## Crystals with the half-Heusler structure: band gaps

This table holds calculated values of band gaps for 8 crystals with the half-Heusler structure. The calculations used HSEsol and were run in VASP. All crystals entered the calculations in structures previously relaxed with PBEsol. The mean atomic mass listed here is derived from the formula rather than calculated.

```json
[
  {"crystal": "CaMgGe", "band gap (eV)": 1.083, "mean atomic mass (u)": 45.7},
  {"crystal": "LiCdP", "band gap (eV)": 1.439, "mean atomic mass (u)": 50.1},
  {"crystal": "SrMgGe", "band gap (eV)": 1.302, "mean atomic mass (u)": 61.5},
  {"crystal": "ScNiSb", "band gap (eV)": 0.400, "mean atomic mass (u)": 75.1},
  {"crystal": "BaMgGe", "band gap (eV)": 0.501, "mean atomic mass (u)": 78.1},
  {"crystal": "YNiSb", "band gap (eV)": 0.474, "mean atomic mass (u)": 89.8},
  {"crystal": "LiCdBi", "band gap (eV)": 0.000, "mean atomic mass (u)": 109.4},
  {"crystal": "ScAuSn", "band gap (eV)": 0.323, "mean atomic mass (u)": 120.2}
]
```

The table shows a tendency for the mean atomic mass to drop as the band gap rises. Compare LiCdP and CaMgGe: the band gap is 1.439 eV for LiCdP and 1.083 eV for CaMgGe, while the mean atomic mass is 50.1 u and 45.7 u. Against the tendency, the mean atomic mass of LiCdP is higher. The band gap is largest for LiCdP at 1.439 eV and smallest for LiCdBi at 0.000 eV. The band gap does not vary monotonically in the series CaMgGe 1.083 eV, SrMgGe 1.302 eV, BaMgGe 0.501 eV, in which only one element changes down a group.